**Computed values of layer spacing and mean nearest-neighbour distance for sheets that contain molybdenum**

In the table that follows, 10 sheets that contain molybdenum are listed together with their layer spacing and mean nearest-neighbour distance, as calculated with r2SCAN+D3(BJ) in the unnamed code.

```
crystal       form  layer spacing (Å)  mean nearest-neighbour distance (Å)
NbReMoS6  3 layers              6.180                               2.3982
ReMoSeS3  2 layers              6.253                               2.3998
WMo2S6    4 layers              6.171                               2.3999
MoS2      2 layers              6.191                               2.4013
Mo2SeS3   4 layers              6.299                               2.4190
MoSeS     2 layers              6.428                               2.4400
WMoSe2S2  2 layers              6.345                               2.4435
WMoSe3S   2 layers              6.479                               2.4668
MoTeS     3 layers              6.598                               2.5185
WMoTe4    3 layers              7.100                               2.7191
```

The layer spacing and the mean nearest-neighbour distance are broadly related in the same sense, a larger layer spacing usually going with a larger mean nearest-neighbour distance. An exception is provided by NbReMoS6 and WMo2S6. The layer spacing is larger for NbReMoS6, at 6.180 Å compared with 6.171 Å, yet the mean nearest-neighbour distance of NbReMoS6 is smaller, at 2.3982 Å compared with 2.3999 Å. The values of the layer spacing extend from 6.171 Å, obtained for WMo2S6, up to 7.100 Å, obtained for WMoTe4.